Listed here are 8 crystals of space group P6_3mc with their elastic constant C12, shear modulus and elastic constant C11, all calculated with PET-OMAD-S+D3(BJ) using UPET 0.3.1.

| crystal | C12 (GPa) | shear modulus (GPa) | C11 (GPa) |
|---|---|---|---|
| MgZnSe2 | 47 | 18.1 | 83 |
| Al2SeS | 31 | 22.0 | 101 |
| Zn3TeSe2 | 49 | 25.4 | 98 |
| HfSiC2 | 109 | 59.1 | 287 |
| Mg3TeSe2 | 41 | 11.5 | 62 |
| NaCdP | 36 | 18.5 | 105 |
| SiSnC2 | 109 | 100.9 | 309 |
| TiSiC2 | 111 | 75.4 | 327 |

There is a general tendency for a higher shear modulus to be accompanied by a higher elastic constant C11. One departure from the tendency involves Zn3TeSe2 and NaCdP. Although Zn3TeSe2 has the higher shear modulus of the two, at 25.4 GPa against 18.5 GPa, its elastic constant C11 of 98 GPa is lower than the 105 GPa of NaCdP. Averaged over the 3 crystals that contain carbon, the elastic constant C11 is 308 GPa. For the others the mean is 90 GPa. The values of elastic constant C11 span the interval between Mg3TeSe2, with 62 GPa, and TiSiC2, with 327 GPa.